The formation energy and lattice parameter a of crystals of space group I-43m

The 8 crystals of space group I-43m in the table below were calculated with PBE in VASP 6.6.1, and for each we give the formation energy and lattice parameter a.

| crystal | formation energy (eV/atom) | a (Å) |
|---|---|---|
| Na3Co4Si4 | -0.201 | 7.045 |
| Zn8Co2Pd3 | -0.226 | 9.002 |
| Na16TbNi12 | 0.247 | 10.362 |
| Ca3Ga4Ni4 | -0.489 | 7.392 |
| La6Fe6P17 | -0.775 | 10.239 |
| Ba3Ga4Ni4 | -0.322 | 7.773 |
| Mn24AlCo4 | -0.005 | 8.606 |
| Sr3Ga4Ni4 | -0.408 | 7.589 |

Looking at the formation energy, the largest value belongs to Na16TbNi12 (0.247 eV/atom) and the smallest to La6Fe6P17 (-0.775 eV/atom). Comparing the formation energy with the lattice parameter a, no clear trend emerges across these crystals. The formation energy grows steadily along Ca3Ga4Ni4 -0.489 eV/atom, Sr3Ga4Ni4 -0.408 eV/atom, Ba3Ga4Ni4 -0.322 eV/atom, as one element is replaced by the next one down its group.